### A look at net spin moments per atom across crystals of space group Imm2

We calculated net spin moments per atom for 13 crystals of space group Imm2 with PBEsol, using Quantum ESPRESSO, and put the results in the table below. Just to be clear, the mean atomic mass comes from the formula, not from the calculations.

| crystal | net moment per atom (μB) | mean atomic mass (u) |
|---|---|---|
| Zn2NiO3 | 0.000 | 40 |
| MnFeNi2 | 0.000 | 57 |
| Zn2CoO3 | 0.000 | 40 |
| MnZn2O3 | 0.000 | 39 |
| CuIrF8 | 0.200 | 41 |
| TiZn2Ni2SiO8 | 0.286 | 32 |
| ZrNbCrN3 | 0.345 | 46 |
| BaSrRu2O6 | 0.345 | 52 |
| CoNi2Pt2 | 0.793 | 113 |
| MnCd2S3 | 0.833 | 63 |
| Co3Ag | 1.274 | 71 |
| Co3Ni | 1.408 | 59 |
| FeCoPd | 1.618 | 74 |

If you split off the 5 crystals that contain cobalt, their average net spin moment per atom is 1.019 μB, compared with 0.251 μB for the others. In most cases, a crystal with a larger net spin moment per atom also has a higher mean atomic mass. It doesn't hold for TiZn2Ni2SiO8 compared with MnFeNi2. Its net spin moment per atom is larger (0.286 μB against 0.000 μB), yet its mean atomic mass, at 32 u, is lower than that of MnFeNi2, at 57 u.